## Calculated band gap and net spin moment per atom of crystals of space group Cm

Calculations with HSE06 in VASP gave the band gap and net spin moment per atom of 8 crystals of space group Cm, which are listed in the table. The crystal structures had been relaxed with PBE before these calculations. The mean atomic mass column followed directly from each formula and was not calculated.

```
crystal      band gap (eV)  net moment per atom (μB)  mean atomic mass (u)
MnZnTe2              2.171                     0.000                 93.88
Cs2Ni2I3Cl3          2.832                     0.400                 87.03
FeRuBi2O6            0.000                     0.600                 67.09
Mn2PI                1.884                     0.000                 66.94
MgMnS2               2.318                     1.250                 35.84
CoH4BrClO2           4.139                     0.333                 23.37
NiH4BrClO2           3.735                     0.222                 23.34
MnH4BrClO2           4.602                     0.556                 22.92
```

The net spin moment per atom and the mean atomic mass showed no evident connection across these crystals.